For this sheet I ran LDA calculations in ABINIT on 15 crystals of space group R-3m. The table gives the resulting volume per atom and density. The mean atomic mass is not a result of my calculations. It follows directly from the formula.

```
crystal  volume per atom (Å³)  mean atomic mass (u)  density (g/cm³)
PdRh                     13.7                 104.7             12.7
CuAu                     14.1                 130.3             15.4
PtTe                     22.1                 161.3             12.1
MnO2                     10.1                  29.0              4.8
Mo2N                     11.6                  68.6              9.9
ZrTiN2                   10.3                  41.8              6.7
PdMo                     14.5                 101.2             11.6
MoS2                     16.4                  53.4              5.4
CoPd                     12.3                  82.7             11.1
FeO                       9.1                  35.9              6.6
As                       20.4                  74.9              6.1
Bi                       33.8                 209.0             10.3
In                       24.6                 114.8              7.8
PdPt                     14.4                 150.8             17.4
Te                       30.5                 127.6              6.9
```

I find the largest volume per atom for Bi (33.8 Å³) and the smallest for FeO (9.1 Å³). Crystals with a larger volume per atom mostly have a higher mean atomic mass as well. Not every pair follows this. For MoS2 the volume per atom is 16.4 Å³ and for PdRh it is 13.7 Å³, so MoS2 has the larger volume per atom, yet the mean atomic mass of MoS2, 53.4 u, is lower than that of PdRh, 104.7 u.

Measured volumes are usually slightly larger than those from LDA, and measured densities correspondingly slightly lower.